# Density of states near the Fermi level and maximum shift of a host atom of hydrogen interstitials

The following table holds 7 hydrogen interstitials. For each of them the density of states near the Fermi level and maximum shift of a host atom were calculated with LDA, and the program used was CP2K 2026.2.

| crystal | crystal structure | defect | DOS within 0.4 eV of the Fermi level (states/eV per atom) | max. shift of a host atom (Å) |
|---|---|---|---|---|
| Ti5Ge3 | P6_3/mcm | H interstitial, cell of 33 atoms | 0.737 | 0.01 |
| Ti2Se3S | P3m1 | H interstitial, cell of 25 atoms | 0.336 | 0.08 |
| SnTeS | P3m1 | H interstitial, cell of 25 atoms | 0.400 | 0.16 |
| Al3Ga2 | Immm | H interstitial, cell of 36 atoms | 0.370 | 0.18 |
| Ag4SnBi | F-43m | H interstitial, cell of 25 atoms | 0.305 | 0.28 |
| ZrTe2 | CdI2 type | H interstitial, cell of 28 atoms | 0.325 | 0.29 |
| Ge | diamond | H interstitial, cell of 33 atoms | 0.124 | 0.44 |

As a rule of thumb, a larger maximum shift of a host atom goes with a lower density of states near the Fermi level in this table, with some exceptions. One exception: the H interstitial in SnTeS has a larger maximum shift of a host atom than the H interstitial in Ti2Se3S (0.16 Å against 0.08 Å), while its density of states near the Fermi level is higher (0.400 states/eV per atom against 0.336 states/eV per atom).